### Calculated Young's modulus, longitudinal speed of sound and elastic constant C12 of crystals that contain lead

The table below lists the calculated Young's modulus, longitudinal speed of sound and elastic constant C12 of 14 crystals that contain lead. All values were obtained with MACE-MPA-0 in MACE 0.3.16.

```
crystal              Young's modulus (GPa)  longitudinal speed of sound (km/s)  C12 (GPa)
Ni3PbC (Pm-3m)                         114                                 4.4        115
Li6PtPb2 (P-62m)                        35                                 2.7         15
PbSe (rock salt)                        57                                 3.0         17
ZrTiPb2O6 (P4/mmm)                     205                                 5.9        123
PbSbPO6 (P312)                         133                                 5.3        110
Ge3PbTeSe3 (P4/mmm)                     69                                 3.7         10
HfTiPb2O6 (P4/mmm)                     222                                 5.6        122
MgPbSe2 (R-3m)                          68                                 3.7         34
PbS (rock salt)                         65                                 3.4         19
RbPb2AsBr2 (P-6m2)                      28                                 2.6         18
TaAlPb2O6 (Fm-3m)                      208                                 5.4        128
AgPb3 (Cu3Au type)                      23                                 2.2         37
Ca3In3CdPb (R-3m)                       30                                 2.8         19
RhPb (P6/mmm)                          107                                 3.7         81
```

Of all the entries, TaAlPb2O6 reaches the highest elastic constant C12, 128 GPa, whereas Ge3PbTeSe3 shows the lowest, 10 GPa. In general, the elastic constant C12 is higher where the longitudinal speed of sound is higher, although the trend is not strict. Compare Ge3PbTeSe3 with AgPb3. The longitudinal speed of sound is higher for Ge3PbTeSe3 (3.7 km/s against 2.2 km/s), but the elastic constant C12 of Ge3PbTeSe3 is lower (10 GPa against 37 GPa).

Some of these crystals exist only on paper, and calculations of this kind cannot show whether all of them can be made.